# Calculated work function and density of states near the Fermi level of films with (110) faces

This table holds calculated work function and density of states near the Fermi level for 7 films with (110) faces. The method is PBE, the program GPAW. The structures were relaxed beforehand with PBEsol.

```
crystal        crystal structure                     film  work function (eV)  DOS within 0.2 eV of the Fermi level (states/eV per atom)
LaMgAg2(110)                   –  10 Å, La at the surface               2.703                                                      0.797
Sc2ZnPb(110)              P4/mmm                    9.8 Å               3.912                                                      1.089
ZrAlC2(110)               P4/mmm                   11.4 Å               4.052                                                      0.619
ScInCu2(110)             Heusler                    6.7 Å               4.072                                                      0.636
Ta3Al2Co(110)                  –  12 Å, Co at the surface               4.090                                                      1.051
AlNi2Ge(110)                   –   8 Å, Ge at the surface               4.719                                                      0.556
MnCo(110)              CsCl type                    9.9 Å               4.738                                                      1.117
```

In this table, work function and density of states near the Fermi level show no clear relation. The work function hardly differs between ZrAlC2(110) (4.052 eV) and Ta3Al2Co(110) (4.090 eV), while the density of states near the Fermi level does (0.619 states/eV per atom against 1.051 states/eV per atom). Of all entries, MnCo(110) has the highest density of states near the Fermi level (1.117 states/eV per atom) and AlNi2Ge(110) the lowest (0.556 states/eV per atom).